What you see in the table are the formation energy and band gap of 14 crystals of four elements, calculated with HSE06 using VASP 6.6.1. We didn't compute the mean atomic mass. It is set by the formula of each crystal.

```
crystal             formation energy (eV/atom)  band gap (eV)  mean atomic mass (u)
La2ScAlO6 (C2/m)                         -3.60           5.50                 44.58
Zr2HfTiO8 (Cmm2)                         -3.52           4.27                 44.73
Mg2Al3GaO8 (R-3m)                        -2.92           6.38                 23.38
Mg2TiGeO6 (C2/m)                         -2.56           3.91                 26.51
ScTaPb2O6 (I4/m)                         -2.45           3.42                 73.63
GaBiTeO6 (P312)                          -1.40           3.65                 55.81
LiMg2GaS4 (I-42m)                        -1.34           4.40                 31.69
ZnAgSbO4 (I-4)                           -1.05           2.06                 51.29
Zn2GaCuS4 (I-42m)                        -0.83           2.61                 49.03
Cd4TeSeS2 (I-4)                          -0.69           1.67                 90.04
ZnGaAgSe3 (Cm)                           -0.66           1.08                 79.98
Cd2Cu3AgI8 (C2)                          -0.60           2.68                109.89
In6TeSe2S12 (I4/m)                       -0.38           2.38                 64.72
ZrHf2SiC4 (P3m1)                         -0.26           1.80                 65.54
```

In general, a larger band gap comes with a lower formation energy in this table, with some exceptions. Cd2Cu3AgI8 and ZnAgSbO4 go against the trend. Cd2Cu3AgI8 has the larger band gap of the two (2.68 eV versus 2.06 eV), but its formation energy of -0.60 eV/atom is higher than the -1.05 eV/atom we get for ZnAgSbO4. The band gap is largest for Mg2Al3GaO8 (6.38 eV) and smallest for ZnGaAgSe3 (1.08 eV).